The density of states near the Fermi level and change in volume per atom of point defects in crystals that contain tantalum

The table below collects the density of states near the Fermi level and change in volume per atom of 13 point defects in crystals that contain tantalum, all of them calculated with r2SCAN in VASP.

<table>
<tr><th>crystal</th><th>crystal structure</th><th>defect</th><th>DOS within 0.4 eV of the Fermi level (states/eV per atom)</th><th>change in volume (%)</th></tr>
<tr><td>TiTaW2</td><td>P-3m1</td><td>11.1% Hf</td><td>0.954</td><td>0.76</td></tr>
<tr><td>TaVC2</td><td>P4/mmm</td><td>12.5% W</td><td>0.466</td><td>0.83</td></tr>
<tr><td>Ta3Sb</td><td>Pm-3n</td><td>Sn-doped, cell of 32 atoms</td><td>0.450</td><td>0.17</td></tr>
<tr><td>TaNbC2</td><td>P4/mmm</td><td>Ti-doped, cell of 32 atoms</td><td>0.332</td><td>−0.53</td></tr>
<tr><td>TaNb4N5</td><td>Amm2</td><td>20% C</td><td>0.328</td><td>1.07</td></tr>
<tr><td>Ta2N</td><td>P-31m</td><td>16.7% Sb</td><td>0.320</td><td>6.06</td></tr>
<tr><td>TiTa7Al2C6</td><td>P3m1</td><td>5.56% N</td><td>0.287</td><td>−0.09</td></tr>
<tr><td>TaNbN2</td><td>P-3m1</td><td>4.17% O</td><td>0.282</td><td>0.04</td></tr>
<tr><td>TaSiAs</td><td>P4/nmm</td><td>Mn-doped, cell of 24 atoms</td><td>0.231</td><td>−0.52</td></tr>
<tr><td>Ta3Nb2N5</td><td>Amm2</td><td>20% S</td><td>0.219</td><td>8.91</td></tr>
<tr><td>Ta3Nb5N8</td><td>P3m1</td><td>12.5% O</td><td>0.191</td><td>0.59</td></tr>
<tr><td>Ta4N5</td><td>I4/m</td><td>C-doped, cell of 36 atoms</td><td>0.171</td><td>0.61</td></tr>
<tr><td>Ta2NbN3</td><td>P3</td><td>Mo-doped, cell of 36 atoms</td><td>0.151</td><td>−0.28</td></tr>
</table>

Among these crystals the change in volume per atom is largest for Ta3Nb2N5 with 20% S, at 8.91 %, and smallest for Ti-doped TaNbC2, at −0.53 %. No clear connection between the density of states near the Fermi level and the change in volume per atom can be made out in this table.